Crystals of 5 elements: formation energy and volume per atom

The following table gathers calculated formation energy and volume per atom for 14 crystals of 5 elements. The calculations were performed in MACE at the MACE-MPA-0 level.

```
crystal        structure  formation energy (eV/atom)  volume per atom (Å³)
Ta4W4SiCN4          C222                     -0.2949                 12.30
Al3B3SbP2N3         P31m                     -0.5461                 12.75
Na2SiSnCO7        P2_1/m                     -2.1313                 13.87
BaNaHfNbO6         F-43m                     -3.0419                 13.94
Zr4Ta4SiCN4         C222                     -0.8456                 13.98
BaZrHfSnO6           I-4                     -3.0014                 14.62
ZrHfGeSnO6           R3m                     -2.6202                 15.01
Ta3NbV2AsP5           Cm                     -0.7879                 15.17
Cu4Hg2GeSnS8        Amm2                     -0.2925                 21.23
AlGa2InAsP3           Cm                     -0.3976                 22.82
Al2InBSb2P2         Pmm2                     -0.0230                 23.46
Cu4Hg2GeSnSe8       Amm2                     -0.2689                 24.82
Li2Al2P2IBr         P3m1                     -0.2627                 26.26
AlGa2InSb3P           Pm                     -0.1683                 28.92
```

On the whole, crystals with a larger volume per atom also have a higher formation energy, though the tendency is not without exceptions. The tendency does not hold for ZrHfGeSnO6 and Ta4W4SiCN4. Although the volume per atom of ZrHfGeSnO6 is larger (15.01 Å³ as against 12.30 Å³), its formation energy of -2.6202 eV/atom is lower than the -0.2949 eV/atom of Ta4W4SiCN4.